# Calculated surface energy and mean nearest-neighbour distance of films that contain tantalum

This table holds calculated surface energy and mean nearest-neighbour distance of 19 films that contain tantalum. Method: PET-MAD-S 1.6, program: UPET.

| crystal | crystal structure | film | surface energy (J/m²) | mean nearest-neighbour distance (Å) |
|---|---|---|---|---|
| TiTaNb2C4(110) | P4mm | 8.8 Å | 1.583 | 2.1268 |
| TaNb3(110) | Fm-3m | 9.4 Å | 2.239 | 2.7666 |
| TaC(11-20) | P6_3/mmc | 7.4 Å | 2.690 | 2.0910 |
| Ta2WMo3(010) | Amm2 | 4.6 Å | 2.807 | 2.5975 |
| Mg2TaN3(010) | C2/m | 13.9 Å | 3.331 | 2.0741 |
| TiTaC2(110) | P4/mmm | 6.6 Å | 1.850 | 2.1502 |
| TaNbGa6(010) | C2/m | 5.7 Å | 1.700 | 2.6451 |
| Ta5VC6(100) | C2/m | 6.6 Å | 1.388 | 2.1403 |
| TaTe4(100) | P4/mcc | 13.3 Å | 0.054 | 2.8880 |
| TaW(100) | Cmmm | 6.4 Å | 3.575 | 2.6558 |
| HfTa2C3(001) | Immm | 4.8 Å | 4.095 | 2.2076 |
| Ta3CN2(010) | Amm2 | 9.2 Å | 3.088 | 2.0491 |
| ZrTaNb2N4(11-20) | P3m1 | 7.5 Å | 2.634 | 2.1259 |
| TaNbP4(010) | Cm | 4.9 Å | 2.108 | 2.3475 |
| TiTaSi2Ge2(100) | C2 | 4.3 Å | 1.456 | 2.5136 |
| Ta2O5(010) | Pmmn | 6.5 Å | 0.808 | 1.9231 |
| TaRuN(100) | P4/nmm | 6.0 Å | 2.992 | 2.0892 |
| TaNbC(11-20) | P3m1 | 7.8 Å | 3.576 | 2.1189 |
| TaNbVC3(010) | Imm2 | 8.8 Å | 1.511 | 2.0960 |

The highest surface energy belongs to HfTa2C3(001) (4.095 J/m²), the lowest to TaTe4(100) (0.054 J/m²). The surface energy does not follow the mean nearest-neighbour distance in any clear way here. Ta5VC6(100) and TaNbC(11-20) match in mean nearest-neighbour distance (2.1403 Å against 2.1189 Å) but not in surface energy (1.388 J/m² against 3.576 J/m²).